Point defects in crystals that contain barium and their change in volume per atom and distance to the site's neighbours

Listed here are 9 point defects in crystals that contain barium with their change in volume per atom and distance to the site's neighbours. All values were calculated with MACE-MPA-0 in MACE 0.3.16.

| crystal | crystal structure | defect | change in volume (%) | mean distance to neighbours (Å) |
|---|---|---|---|---|
| BaBiO3 | C2/m | 4.17% N | -0.327 | 2.1891 |
| BaLi2MgP2O8 | P-3 | Si-doped, cell of 42 atoms | 1.060 | 1.6504 |
| Ba2TaGaO6 | Fm-3m | In-doped, cell of 40 atoms | -0.578 | 2.8957 |
| BaI2 | Pnma | 6.25% Se | -0.972 | 3.2431 |
| BaZrO3 | cubic perovskite | 8.33% P | 6.802 | 2.4803 |
| BaAl2O4 | P6_322 | S-doped, cell of 42 atoms | 4.225 | 2.2406 |
| BaRu2As2 | I4/mmm | Sb-doped, cell of 25 atoms | 0.987 | 2.6076 |
| BaPd2 | cubic Laves | Pt-doped, cell of 24 atoms | -0.144 | 2.8637 |
| Ba3SeS2 | P-6m2 | 16.7% La | -4.200 | 3.0507 |

Of all entries, BaI2 with 6.25% Se has the largest distance to the site's neighbours (3.2431 Å) and Si-doped BaLi2MgP2O8 the smallest (1.6504 Å). On the whole, the distance to the site's neighbours runs against the change in volume per atom, with a larger change in volume per atom usually accompanied by a smaller distance to the site's neighbours. One case against the tendency: BaZrO3 with 8.33% P, with a larger change in volume per atom than BaBiO3 with 4.17% N (6.802 % against -0.327 %), has a distance to the site's neighbours of 2.4803 Å, which is larger than the 2.1891 Å of BaBiO3 with 4.17% N. Split by whether they contain oxygen, the crystals give mean values of distance to the site's neighbours of 2.2912 Å for the 5 that do and 2.9413 Å for those that do not.